**Calculated ionisation energy and surface energy for films with (110) faces that contain phosphorus**

Below are the ionisation energy and surface energy for 12 films with (110) faces that contain phosphorus. All values were calculated with PBEsol using VASP.

| crystal | crystal structure | film | ionisation energy (eV) | surface energy (J/m²) |
|---|---|---|---|---|
| ZnGeP2(110) | I-42d | 3.8 Å | 5.7 | 0.705 |
| AgAsPI(110) | Pmm2 | 5.5 Å | 4.8 | 0.096 |
| AlInP2(110) | I-42d | 6.0 Å | 5.5 | 0.886 |
| InP(110) | zinc blende | 16.7 Å | 5.2 | 0.683 |
| In2PN(110) | Pmc2_1 | 6.6 Å | 5.3 | 0.673 |
| GaP(110) | zinc blende | 7.7 Å | 5.4 | 0.873 |
| CdSiP2(110) | I-42d | 18.0 Å | 5.5 | 0.801 |
| ZnSnP2(110) | I-42d | 6.0 Å | 5.2 | 0.838 |
| Sr2InPO6(110) | Fm-3m | 5.4 Å | 4.7 | 0.861 |
| Ga2AsP(110) | I-42d | 9.8 Å | 5.1 | 0.799 |
| AlP(110) | zinc blende | 15.5 Å | 5.7 | 0.992 |
| AlGaInP3(110) | C222_1 | 10.6 Å | 5.1 | 1.309 |

AlGaInP3(110) has the highest surface energy in the table, 1.309 J/m², and AgAsPI(110) the lowest, 0.096 J/m². Sorting by ionisation energy does not bring the surface energy into any recognisable order for this set. The 3 crystals that contain aluminium have a mean surface energy of 1.062 J/m². For the others, the mean is 0.703 J/m².